### Calculated densities of states near the Fermi level for crystals of space group P6_3/mmc

This table lists the densities of states near the Fermi level of 8 crystals of space group P6_3/mmc. The values were calculated with LDA in SIESTA. The structures used here come from an earlier relaxation with PBEsol. The mean atomic mass is not a calculated result. It follows directly from the chemical formula.

\begin{tabular}{lrr}
\hline
crystal & mean atomic mass (u) & DOS within 0.2 eV of the Fermi level (states/eV per atom) \\
\hline
Ru3W & 121.76 & 1.0 \\
Pd2Ge & 95.16 & 0.5 \\
Zr2RuN & 74.38 & 0.4 \\
Zr2RuB & 73.58 & 0.9 \\
Mg2PtSi & 67.94 & 0.2 \\
Co2Ge & 63.50 & 1.1 \\
MoP & 63.46 & 0.4 \\
Ti2InN & 56.14 & 0.6 \\
\hline
\end{tabular}

I could not find a clear trend between the mean atomic mass and the density of states near the Fermi level in this table. The highest density of states near the Fermi level in the table belongs to Co2Ge (1.1 states/eV per atom). The lowest density of states near the Fermi level belongs to Mg2PtSi (0.2 states/eV per atom). A similar mean atomic mass does not mean a similar density of states near the Fermi level. Co2Ge and MoP show this with a mean atomic mass of 63.50 u and 63.46 u, but a density of states near the Fermi level of 1.1 states/eV per atom and 0.4 states/eV per atom.